Comparison of density, mean nearest-neighbour distance, band gap and formation energy across crystals that contain oxygen

This table collects the density, mean nearest-neighbour distance, band gap and formation energy of 11 crystals that contain oxygen. The values come from PBEsol calculations carried out in GPAW 26.7.0.

| crystal | structure | density (g/cm³) | mean nearest-neighbour distance (Å) | band gap (eV) | formation energy (eV/atom) |
|---|---|---|---|---|---|
| Si6GeSnO16 | C2/m | 4.944 | 1.798 | 3.419 | -2.42 |
| HfTi2SiO8 | Pmm2 | 5.198 | 1.884 | 1.660 | -3.03 |
| IrRuO4 | P2_1/c | 10.500 | 1.973 | 0.000 | -0.95 |
| MgSnO3 | Cm | 5.721 | 2.021 | 1.749 | -2.06 |
| BaAl2PbO6 | I-42m | 7.330 | 2.042 | 0.000 | -2.27 |
| HfCd2SnO6 | Cm | 7.585 | 2.059 | 1.485 | -1.93 |
| CaTiO3 | cubic perovskite | 3.957 | 2.084 | 1.890 | -3.16 |
| BaCuSnO4 | I4mm | 6.734 | 2.103 | 0.000 | -1.45 |
| MgZn2CdO4 | I4/mmm | 6.533 | 2.131 | 0.000 | -1.57 |
| BiVO4 | P4/mmm | 8.353 | 2.137 | 0.000 | -1.47 |
| BaSrHfSnO6 | P2/m | 7.384 | 2.200 | 3.488 | -2.86 |

Where the band gap is larger, the formation energy is mostly lower. An exception is Si6GeSnO16. With a larger band gap than HfTi2SiO8 (3.419 eV and 1.660 eV), it has the higher formation energy (-2.42 eV/atom and -3.03 eV/atom).

Band gaps calculated with PBEsol are usually smaller than measured ones. Some of these crystals exist only on paper. Calculations of this kind do not show which of them can be made.